# Calculated volume per atom and formation energy, crystals of three elements

The table below lists the volume per atom and formation energy of 11 crystals of three elements, all calculated with MACE-MPA-0 in MACE.

| crystal | volume per atom (Å³) | formation energy (eV/atom) |
|---|---|---|
| HfSiO4 (Pmmm) | 10.5 | -2.989 |
| ZnPt5As (P4/mmm) | 15.9 | -0.325 |
| Ga3In2As5 (R3m) | 26.2 | -0.280 |
| HfNbO4 (I4_1/amd) | 10.8 | -3.032 |
| Nb3CN2 (Amm2) | 11.8 | -0.656 |
| Mg5ZnO6 (Cm) | 11.3 | -2.578 |
| BaPbO3 (I4/mcm) | 16.4 | -1.848 |
| Hg3Te2Se (Imm2) | 35.0 | -0.197 |
| Hf4CN (I-4m2) | 15.9 | -0.966 |
| AlBiO3 (R3m) | 11.7 | -2.226 |
| HfNb5N6 (P-6m2) | 11.0 | -1.220 |

A higher formation energy tended to go with a larger volume per atom in this table. Against this tendency, the volume per atom of Nb3CN2 (11.8 Å³) was smaller than that of BaPbO3 (16.4 Å³), even though Nb3CN2 had the higher formation energy (-0.656 eV/atom against -1.848 eV/atom).